Computed gap between filled and empty levels, distance to the site's neighbours and substitution energy for a set of point defects in crystals that contain tantalum

Calculations with r2SCAN in the unnamed plane-wave code supply the gap between filled and empty levels, distance to the site's neighbours and substitution energy of the 10 point defects in crystals that contain tantalum shown below.

```
crystal,crystal structure,defect,gap between filled and empty levels (eV),mean distance to neighbours (Å),substitution energy (eV)
Ba4Ta2O9,P6_3/m,"Nb-doped, cell of 30 atoms",4.38,1.8823,0.64
MgTa2O6,P4_2/mnm,"Ru-doped, cell of 36 atoms",1.36,1.9558,7.57
TaInO4,P2/c,"Ir-doped, cell of 24 atoms",0.24,1.9761,9.10
Ta2O5,Cmmm,"Ti-doped, +0.8% biaxial strain in the (001) plane, cell of 42 atoms",0.00,2.0032,2.16
YTaO4,P2/c,"Mo-doped, cell of 24 atoms",0.69,2.0139,3.90
MgTaNbO6,P-42_1m,"Zr-doped, cell of 36 atoms",0.00,2.0840,0.44
Sr2TaGaO6,I4/m,"F-doped, cell of 30 atoms",0.36,2.1480,1.42
TaNO,P2_1/c,"Cl-doped, cell of 24 atoms",0.00,2.3616,5.53
Ta3S5,P1,"As-doped, cell of 32 atoms",0.00,2.5767,2.21
TaAs,I4_1md,"W-doped, cell of 36 atoms",0.00,2.5912,1.48
```

Crystals with a larger distance to the site's neighbours tend, on the whole, to have a smaller gap between filled and empty levels. Compare F-doped Sr2TaGaO6 and Ti-doped Ta2O5: the distance to the site's neighbours is larger for F-doped Sr2TaGaO6 (2.1480 Å against 2.0032 Å), whereas the gap between filled and empty levels of F-doped Sr2TaGaO6 is larger (0.36 eV against 0.00 eV). This does not follow the tendency. Each defect is taken to be neutral. In computing its energy, atoms are exchanged with the pure elements.